### Crystals of two elements: c/a ratio and volume per atom

The table lists c/a ratio and volume per atom for 12 crystals of two elements. I calculated all values with PBEsol in the unnamed plane-wave code.

| crystal | structure | c/a | volume per atom (Å³) |
|---|---|---|---|
| ZrP | P6_3/mmc | 3.409 | 18.1 |
| BN | P6_422 | 2.234 | 5.6 |
| K3Sb | P6_3/mmc | 1.775 | 41.8 |
| TiBe12 | P6/mmm | 1.732 | 8.6 |
| ZnO | wurtzite | 1.615 | 11.8 |
| MgBr2 | CdI2 type | 1.608 | 27.8 |
| Ta2N | P-3m1 | 1.573 | 12.9 |
| MnIr | P4/mmm | 1.378 | 12.4 |
| Na2S | P-3m1 | 0.946 | 21.7 |
| YCo5 | P6/mmm | 0.805 | 13.2 |
| MgH2 | rutile | 0.672 | 10.0 |
| ZnO | P4_2/mnm | 0.587 | 12.3 |

The c/a ratio ranges from 0.587 for ZnO (P4_2/mnm) to 3.409 for ZrP. The volume per atom does not track the c/a ratio here, as far as I can see. Compare ZnO (wurtzite) and MgBr2: c/a ratio 1.615 and 1.608, nearly equal. Volume per atom 11.8 Å³ and 27.8 Å³, clearly apart.